Please find below the mean nearest-neighbour distance and formation energy of 8 crystals of three elements, which I calculated with MACE-MPA-0+D3(BJ) in MACE. I should add that the mean atomic mass comes from the formula, not from the calculations.

```
crystal         mean nearest-neighbour distance (Å)  formation energy (eV/atom)  mean atomic mass (u)
NbAlO4 (P-4m2)                                 1.91                      −2.761                 30.65
Sc3GaN4 (R-3m)                                 2.19                      −1.639                 32.58
LuSc2N3 (Immm)                                 2.25                      −2.095                 51.15
SnSO (P2_13)                                   2.29                      −1.073                 55.59
Ga2SeS (P-6m2)                                 2.40                      −0.656                 62.62
ZrHf3O8 (P1)                                   2.08                      −3.747                 62.89
TaNO (C2/m)                                    1.95                      −2.038                 70.32
CaAgAs (P-62m)                                 2.82                      −0.819                 74.29
```

The mean nearest-neighbour distance and the formation energy tend to rise together: crystals with a larger mean nearest-neighbour distance mostly show a higher formation energy. An exception can be seen in LuSc2N3, whose mean nearest-neighbour distance (2.25 Å) is larger than that of Sc3GaN4 (2.19 Å), while its formation energy (−2.095 eV/atom) is lower than that of Sc3GaN4 (−1.639 eV/atom). In the table, Ga2SeS has the highest formation energy and ZrHf3O8 the lowest formation energy, with values of −0.656 eV/atom and −3.747 eV/atom respectively.